Below are the lattice parameter b and electronic permittivity of 6 crystals of space group Cc. The values come from PBE calculations done in VASP, not from measurement. The column with the mean atomic mass needs no calculation, since the formula fixes it.

| crystal | b (Å) | mean atomic mass (u) | electronic relative permittivity |
|---|---|---|---|
| SiO2 | 8.7990 | 20.03 | 2.185 |
| ZrSiN2O | 5.7266 | 32.66 | 4.364 |
| SnCO4 | 8.6273 | 32.45 | 3.451 |
| HfGeN2O | 6.2300 | 59.03 | 4.123 |
| SiSnN2O | 5.9976 | 38.16 | 4.077 |
| TiSiN2O | 5.8453 | 23.99 | 4.816 |

The highest electronic permittivity belongs to TiSiN2O, at 4.816. The lowest belongs to SiO2, at 2.185. In most cases, the crystal with the higher electronic permittivity has the smaller lattice parameter b. An example that does not fit is HfGeN2O, whose electronic permittivity (4.123) is higher than that of SiSnN2O (4.077), although its lattice parameter b (6.2300 Å) is larger than that of SiSnN2O (5.9976 Å).